For 10 single layers, the table gives the band gap, electron affinity and ionisation energy as calculated with PBE0@PBE in GPAW. Before the calculations, each structure was relaxed with r2SCAN.

```
crystal    band gap (eV)  electron affinity (eV)  ionisation energy (eV)
Cd2Br3Cl           5.256                    3.25                     8.5
PbBr2              4.326                    3.65                     8.0
Cd2I2BrCl          4.213                    3.21                     7.4
GaTe               2.811                    3.20                     6.0
Al3GaTe4           2.669                    2.92                     5.6
WSe2               2.648                    3.03                     5.7
AlGaTe2            2.639                    3.03                     5.7
AlGa3Te4           2.371                    3.31                     5.7
ZrHf3Se8           2.093                    4.32                     6.4
WTe2               2.040                    3.17                     5.2
```

As a tendency, a higher ionisation energy is found together with a larger electron affinity. ZrHf3Se8 runs against this tendency: its electron affinity is larger than that of Cd2Br3Cl (4.32 eV vs. 3.25 eV), but its ionisation energy is lower (6.4 eV vs. 8.5 eV). In the table, the largest electron affinity belongs to ZrHf3Se8 (4.32 eV) and the smallest electron affinity to Al3GaTe4 (2.92 eV).